# Results for crystals of space group P4/mmm: volumes per atom

In the table that follows, 10 crystals of space group P4/mmm are listed together with their volumes per atom. These values were not measured but calculated, with rev-vdW-DF2 in CP2K. The mean atomic mass was not a result of the calculations. It followed directly from the formula.

| crystal | volume per atom (Å³) | mean atomic mass (u) |
|---|---|---|
| PtRh | 14.7 | 149.0 |
| ScHfAg2 | 19.7 | 109.8 |
| ScHfCu2 | 16.9 | 87.6 |
| Ba2CuTeO2 | 22.7 | 83.0 |
| NaLiSc2Te4 | 26.3 | 78.8 |
| CaPbS2 | 25.4 | 77.8 |
| NaLiSc2Se4 | 21.0 | 54.5 |
| ZrNbN2 | 11.3 | 53.0 |
| NaLiSc2S4 | 18.2 | 31.0 |
| MgO | 16.1 | 20.2 |

Of all the crystals listed, NaLiSc2Te4 had the largest volume per atom and ZrNbN2 the smallest. Between the mean atomic mass and the volume per atom, no clear relation could be made out for these crystals.